## A table of density and volume per atom for crystals that contain oxygen

The values in the table below are the density and volume per atom of 13 crystals that contain oxygen, calculated with PBE+U using Quantum ESPRESSO 7.5. The column with the mean atomic mass needs no calculation, as it is fixed by the formula.

| crystal | structure | mean atomic mass (u) | density (g/cm³) | volume per atom (Å³) |
|---|---|---|---|---|
| TiSi2O6 | C222 | 22.2 | 2.299 | 16.056 |
| TiSiO4 | Cmmm | 23.3 | 4.123 | 9.394 |
| TiO2 | P3_221 | 26.6 | 2.159 | 20.476 |
| TiGeO4 | Cmmm | 30.7 | 4.943 | 10.330 |
| SnSiO4 | F-43m | 35.1 | 2.559 | 22.798 |
| SrTiO3 | I4/mcm | 36.7 | 4.929 | 12.364 |
| HfTiSiGeO8 | I-4m2 | 37.9 | 5.713 | 11.021 |
| Sr2ZrTiO6 | Fm-3m | 41.0 | 5.111 | 13.331 |
| HfSiO4 | Cmmm | 45.1 | 7.184 | 10.424 |
| HfTiO4 | P2/c | 48.4 | 6.154 | 13.059 |
| HfGeO4 | P2/c | 52.5 | 6.948 | 12.553 |
| BaSrHfTiO6 | F-43m | 54.7 | 6.675 | 13.615 |
| HfO2 | I4_1/amd | 70.2 | 8.213 | 14.187 |

The density and the mean atomic mass broadly go together here, so that a higher density usually comes with a higher mean atomic mass. HfSiO4 and BaSrHfTiO6 go against the trend. With a density of 7.184 g/cm³, HfSiO4 lies above BaSrHfTiO6 at 6.675 g/cm³, while its mean atomic mass is lower, at 45.1 u against 54.7 u. Density is the mean atomic mass divided by the volume per atom, so the heavier atoms of BaSrHfTiO6 are outweighed by the room they take up, 13.615 Å³ per atom against 10.424 Å³ for HfSiO4. That is why BaSrHfTiO6 ends up the less dense of the two. The mean density is 6.814 g/cm³ for the 6 crystals that contain hafnium and 3.732 g/cm³ for all the others.